### Mean nearest-neighbour distance and density of crystals of space group Pa-3 that contain tellurium

The mean nearest-neighbour distance and density of 12 crystals of space group Pa-3 that contain tellurium were calculated with PET-OMat-S in UPET, and the results are collected in the following table. The mean atomic mass listed in the table is obtained from the formula and does not depend on the calculations.

| crystal | mean nearest-neighbour distance (Å) | mean atomic mass (u) | density (g/cm³) |
|---|---|---|---|
| MoTe2 | 2.7721 | 117 | 7.6 |
| FeTe2 | 2.5949 | 104 | 8.3 |
| RuTe2 | 2.6692 | 119 | 8.8 |
| MgTe2 | 2.8530 | 93 | 5.2 |
| IrTe2 | 2.6948 | 149 | 10.6 |
| TaTe2 | 2.8339 | 145 | 8.8 |
| MnTe2 | 2.6196 | 103 | 8.0 |
| WTe2 | 2.7592 | 146 | 9.6 |
| PtTe2 | 2.7516 | 150 | 10.0 |
| PdTe2 | 2.7683 | 121 | 8.0 |
| RhTe2 | 2.6904 | 119 | 8.6 |
| ReTe2 | 2.6999 | 147 | 10.4 |

Among these crystals, MgTe2 has the largest mean nearest-neighbour distance (2.8530 Å) and FeTe2 the smallest mean nearest-neighbour distance (2.5949 Å). A comparison of the density and mean nearest-neighbour distance columns reveals no consistent trend.